Crystals of space group P-3m1: lattice parameter a, maximum zone-centre phonon frequency without LO shift and density

Calculated data: lattice parameter a, maximum zone-centre phonon frequency without LO shift and density of 8 crystals of space group P-3m1. Method: PBE+D3(BJ). Program: SIESTA.

| crystal | a (Å) | max. phonon at Γ, no LO shift (cm⁻¹) | density (g/cm³) |
|---|---|---|---|
| Na2CuBr3 | 4.043 | 234 | 4.2 |
| Li2CuBr3 | 3.819 | 384 | 4.5 |
| ZnAl2SnO6 | 3.141 | 841 | 5.0 |
| Ga2TeSe | 3.964 | 293 | 5.2 |
| CaMg2Bi2 | 4.736 | 242 | 5.7 |
| AlInCu2O4 | 3.081 | 740 | 5.7 |
| La2O3 | 3.936 | 439 | 6.6 |
| Li3LaBi2 | 4.667 | 396 | 6.8 |

Maximum zone-centre phonon frequency without LO shift and lattice parameter a tend to move in opposite directions. Where the maximum zone-centre phonon frequency without LO shift is higher, the lattice parameter a is mostly smaller. An example that breaks the trend is Li3LaBi2, whose maximum zone-centre phonon frequency without LO shift of 396 cm⁻¹ is higher than the 293 cm⁻¹ of Ga2TeSe, but whose lattice parameter a of 4.667 Å is larger than the 3.964 Å of Ga2TeSe. Mean maximum zone-centre phonon frequency without LO shift: 673 cm⁻¹ for the 3 crystals that contain oxygen, 310 cm⁻¹ for the rest. The maximum zone-centre phonon frequency without LO shift of ZnAl2SnO6 is 841 cm⁻¹, the highest here. The maximum zone-centre phonon frequency without LO shift of Na2CuBr3 is 234 cm⁻¹, the lowest here.